## Results for crystals of space group Fm-3m: electron–phonon coupling constant, density and electron mean free path at 300 K

The table below lists the electron–phonon coupling constant, density and electron mean free path at 300 K of 6 crystals of space group Fm-3m, calculated with PBEsol in the unnamed plane-wave code.

| crystal | electron–phonon coupling λ | density (g/cm³) | electron mean free path at 300 K (nm) |
|---|---|---|---|
| Ta3W | 0.59 | 17.69 | 6 |
| TiPd7 | 0.29 | 11.32 | 6 |
| InPd6Sn | 0.28 | 11.56 | 8 |
| K2NbRuO6 | 0.15 | 5.09 | 11 |
| Al7Cu | 0.44 | 3.40 | 13 |
| LiAg7 | 0.15 | 9.65 | 34 |

The table shows a tendency for the electron mean free path at 300 K to be shorter in crystals whose density is higher. The trend does not hold for InPd6Sn and TiPd7. Although the density of InPd6Sn is higher, at 11.56 g/cm³ compared with 11.32 g/cm³, its electron mean free path at 300 K is longer: 8 nm against 6 nm. Among these crystals, Ta3W has the highest density, at 17.69 g/cm³, and Al7Cu the lowest, at 3.40 g/cm³.